### Computed values of substitution energy, density of states near the Fermi level and change in volume per atom for lead-doped crystals

The following table gives 9 lead-doped crystals together with their substitution energy, density of states near the Fermi level and change in volume per atom, as obtained from r2SCAN calculations run in the unnamed plane-wave code.

| crystal | crystal structure | defect | substitution energy (eV) | DOS within 0.4 eV of the Fermi level (states/eV per atom) | change in volume (%) |
|---|---|---|---|---|---|
| MgSc | CsCl type | Pb-doped, cell of 32 atoms | −1.32 | 0.954 | −0.336 |
| Ti2TaVSi4 | Pmm2 | Pb-doped, cell of 32 atoms | 3.05 | 0.540 | 4.016 |
| InRh | CsCl type | Pb-doped, cell of 32 atoms | 1.56 | 0.524 | 0.741 |
| Al2GaCo3 | P4/mmm | Pb-doped, cell of 24 atoms | 2.89 | 0.426 | 4.777 |
| ZrHf3Mo2N6 | R3 | Pb-doped, cell of 48 atoms | 5.61 | 0.383 | 1.674 |
| Cu5Au3Sn8 | P2/m | Pb-doped, cell of 32 atoms | 0.23 | 0.333 | 0.707 |
| Hf3Ti3C2N4 | Cm | Pb-doped, cell of 36 atoms | 7.64 | 0.265 | 3.715 |
| Ag6Au7 | R-3m | Pb-doped, cell of 52 atoms | 0.02 | 0.260 | 1.034 |
| In3Sb2P | P3m1 | Pb-doped, cell of 24 atoms | 1.07 | 0.122 | 1.684 |

Pb-doped Al2GaCo3 stands out with the largest change in volume per atom in the table (4.777 %), while the smallest change in volume per atom belongs to Pb-doped MgSc (−0.336 %). A larger change in volume per atom and a higher substitution energy tend to go together in these crystals, even if not every crystal fits the pattern. One exception is worth pointing out: Pb-doped Al2GaCo3 has a larger change in volume per atom than Pb-doped ZrHf3Mo2N6 (4.777 % against 1.674 %), but its substitution energy is lower, 2.89 eV compared with 5.61 eV. The change in volume per atom of Pb-doped ZrHf3Mo2N6, 1.674 %, is close to the 1.684 % of Pb-doped In3Sb2P, but the two crystals are clearly apart in substitution energy, with 5.61 eV and 1.07 eV. Each defect here is neutral, and its energy is counted for atoms exchanged with the pure elements.